We ran r2SCAN+D4 calculations in VASP for 6 crystals of space group P3m1. The table shows the resulting density of states near the Fermi level, volume per atom and band gap.

| crystal | DOS within 0.2 eV of the Fermi level (states/eV per atom) | volume per atom (Å³) | band gap (eV) |
|---|---|---|---|
| In2SbP | 0.025 | 29.959 | 0.000 |
| AuSbPBr | 0.349 | 25.848 | 0.000 |
| Ga2SbP | 0.023 | 24.092 | 0.000 |
| InB2PN2 | 0.122 | 10.173 | 0.000 |
| GaB2PN2 | 0.124 | 9.403 | 0.000 |
| AlB2PN2 | 0.118 | 9.108 | 0.000 |

In these crystals, volume per atom and density of states near the Fermi level do not appear to be related in any clear way.